### Computed elastic constant C11, formation energy and elastic constant C12 of crystals that contain selenium

The elastic constant C11, formation energy and elastic constant C12 shown here for 10 crystals that contain selenium were obtained by calculation, with optB88-vdW as the method and CP2K 2026.2 as the program.

```
crystal    structure  C11 (GPa)  formation energy (eV/atom)  C12 (GPa)
LiTaSe2     P6_3/mmc     159.04                       −1.05       41.5
SiSeS           P3m1     166.94                       −0.45       41.5
MoTeSe        P6_3mc     136.70                       −0.40       37.6
SnSeS           P3m1     102.57                       −0.37       29.1
BiSbTeSe2        R3m      74.13                       −0.24       23.0
ReWSe2S2       P-6m2     164.53                       −0.54       21.7
InSe           P-6m2      59.78                       −0.53       20.7
InSe             R3m      60.61                       −0.53       19.2
Hf3Te5Se          R3      88.18                       −1.06       18.4
ReSeS            R3m      88.66                       −0.27       12.5
```

Of all the crystals listed, BiSbTeSe2 has the highest formation energy (−0.24 eV/atom) and Hf3Te5Se the lowest (−1.06 eV/atom). Between the formation energy and the elastic constant C11 there is no clear relation in this table. With formation energies of −1.05 eV/atom and −1.06 eV/atom, LiTaSe2 and Hf3Te5Se are nearly level, whereas their elastic constants C11 of 159.04 GPa and 88.18 GPa are not.